## Crystals of space group Pbca: volume per atom and band gap

PBE calculations in Quantum ESPRESSO gave the volume per atom and band gap listed here for 7 crystals of space group Pbca. The column of mean atomic mass is taken from the formula alone.

```
crystal  volume per atom (Å³)  band gap (eV)  mean atomic mass (u)
NbO2                     11.0            0.0                 41.63
TiO2                     11.0            2.4                 26.62
HfO2                     11.8            4.1                 70.16
In2O3                    13.0            0.9                 55.53
WO3                      14.3            1.4                 57.96
ZnAs                     20.1            0.3                 70.15
CdSb                     30.2            0.0                117.09
```

In most pairs of crystals, the one with the higher mean atomic mass also has the larger volume per atom. Compare HfO2 and WO3: the mean atomic mass is 70.16 u against 57.96 u, so higher for HfO2, but the volume per atom of HfO2, 11.8 Å³, is smaller than the 14.3 Å³ of WO3. HfO2 and ZnAs almost match in mean atomic mass (70.16 u against 70.15 u). Their volumes per atom, 11.8 Å³ and 20.1 Å³, do not.